**Crystals of four elements: minimum direct gaps**

This table collects 10 crystals of four elements together with their minimum direct gaps. The values come from calculations with SCAN+rVV10, run in VASP. A different method, HSE06, was used earlier to relax the crystal structures. The mean atomic mass is worked out from the formula, not from the calculations.

```
crystal             mean atomic mass (u)  minimum direct gap (eV)
Sr2ScBiO6 (R-3)                       53                    2.770
Zn2BeTeSe2 (P3m1)                     71                    1.722
La2ScAlO6 (C2/m)                      45                    4.601
GaCd2AgS4 (I-42m)                     66                    1.316
MgZn2CdS4 (I-42m)                     49                    2.499
Cs2AgBiCl6 (Fm-3m)                    80                    3.067
GaCd2AuS4 (I-42m)                     77                    0.619
GaCd2CuS4 (I-42m)                     61                    0.869
La2ScInO6 (C2/m)                      53                    4.891
Al2Ga3SbP4 (R3m)                      51                    0.183
```

In this table, the mean atomic mass and the minimum direct gap are not related in any clear way. For GaCd2CuS4 0.869 eV, GaCd2AgS4 1.316 eV, GaCd2AuS4 0.619 eV, where one element moves down its group and the rest stays the same, the minimum direct gap does not follow a single direction.

On average, the minimum direct gap is 4.087 eV for the 3 crystals that contain oxygen and 1.468 eV for the remaining ones. The largest minimum direct gap belongs to La2ScInO6 (4.891 eV), and the smallest to Al2Ga3SbP4 (0.183 eV).